# Density and mean nearest-neighbour distance of crystals of space group Pm that contain sulfur

Using PBE+D3(BJ) in GPAW 26.7.0, we calculated the density and mean nearest-neighbour distance of 9 crystals of space group Pm that contain sulfur, and the results are listed below. For mean atomic mass, the formula is all that is needed, so this column is not a calculated property.

\begin{tabular}{lrrr}
\hline
crystal & density (g/cm³) & mean nearest-neighbour distance (Å) & mean atomic mass (u) \\
\hline
ZrTiSe2S2 & 4.74 & 2.494 & 60.2 \\
HfSn3SeS7 & 5.10 & 2.570 & 69.8 \\
TaGaSe2S2 & 5.97 & 2.435 & 78.8 \\
ReMo3Se3S5 & 6.75 & 2.428 & 72.6 \\
HfWSe2S2 & 8.01 & 2.495 & 97.4 \\
W3MoSe4S4 & 8.11 & 2.446 & 91.0 \\
TaReMo2Te4S4 & 8.15 & 2.503 & 99.8 \\
TaNbPt2Se7S & 8.47 & 2.502 & 104.1 \\
Pt2Se3S & 9.54 & 2.468 & 109.9 \\
\hline
\end{tabular}

For these crystals, mean atomic mass and mean nearest-neighbour distance do not follow each other in any clear way.